# Maximum atomic spin moments, crystals that contain nickel

Table lists 12 crystals that contain nickel with maximum atomic spin moments, calculated with r2SCAN in VASP. Input structures: relaxed with PBE. The mean atomic mass column comes from the formula, not from the calculations.

| crystal | structure | mean atomic mass (u) | max. spin moment of an atom (μB) |
|---|---|---|---|
| Ni9PdPt2 | P4/mmm | 85 | 0.88 |
| La2NiO4 | I4/mmm | 57 | 1.50 |
| Ti2Co5NiW2 | P4/mmm | 82 | 1.62 |
| TiNiO3 | R-3 | 31 | 1.65 |
| Co2NiRu3 | P-3m1 | 80 | 1.90 |
| CoNi9Pt2 | P4/mmm | 81 | 2.07 |
| Fe3Co2Ni | Cmmm | 57 | 3.06 |
| Fe2Ni9Pt | P4/mmm | 70 | 3.16 |
| FeNi7Pt6 | P4/mmm | 117 | 3.18 |
| MnFeNi9Pt | P4mm | 70 | 3.70 |
| FeNiO2 | P3m1 | 37 | 3.72 |
| MnNi2Sn | Heusler | 73 | 3.91 |

Checked mean atomic mass against maximum atomic spin moment: no clear connection in these data. Averaged over the 5 crystals that contain iron, the maximum atomic spin moment is 3.36 μB. Over the rest it is 1.93 μB.